The elastic constant C44, density of states at the Fermi level and transverse speed of sound of 7 crystals that contain silver were calculated with PBE in the unnamed code and are gathered in the table that follows. Mean atomic masses are listed for reference. They follow from the formulas rather than from the calculations. These results say nothing about whether each crystal can be made, and some of the structures exist only on paper.

| crystal | C44 (GPa) | DOS at the Fermi level (states/eV per atom) | transverse speed of sound (km/s) | mean atomic mass (u) |
|---|---|---|---|---|
| MgTiTlAg (F-43m) | 46.27 | 0.70 | 2.0 | 96.11 |
| Ag2O (CdI2 type) | 30.01 | 0.69 | 1.6 | 77.25 |
| Ti2CuAg (P4mm) | 82.56 | 0.62 | 2.8 | 66.79 |
| MgZrTlAg (F-43m) | 39.53 | 0.43 | 1.8 | 106.94 |
| MgScTlAg (F-43m) | 43.21 | 0.40 | 1.9 | 95.38 |
| MgHfTlAg (F-43m) | 40.15 | 0.35 | 1.7 | 128.76 |
| Ag2Cl (CdI2 type) | 10.46 | 0.18 | 1.3 | 83.73 |

Of the crystals in the table, Ti2CuAg has the highest elastic constant C44, at 82.56 GPa, and Ag2Cl has the lowest, at 10.46 GPa. The transverse speed of sound and the elastic constant C44 move largely in step, and a higher elastic constant C44 is found mostly among the crystals whose transverse speed of sound is higher. Compare MgZrTlAg with MgHfTlAg. The former has the higher transverse speed of sound, 1.8 km/s against 1.7 km/s, but its elastic constant C44 is lower, 39.53 GPa against 40.15 GPa. The elastic constant C44 follows no steady course down the group in the series MgTiTlAg 46.27 GPa, MgZrTlAg 39.53 GPa, MgHfTlAg 40.15 GPa.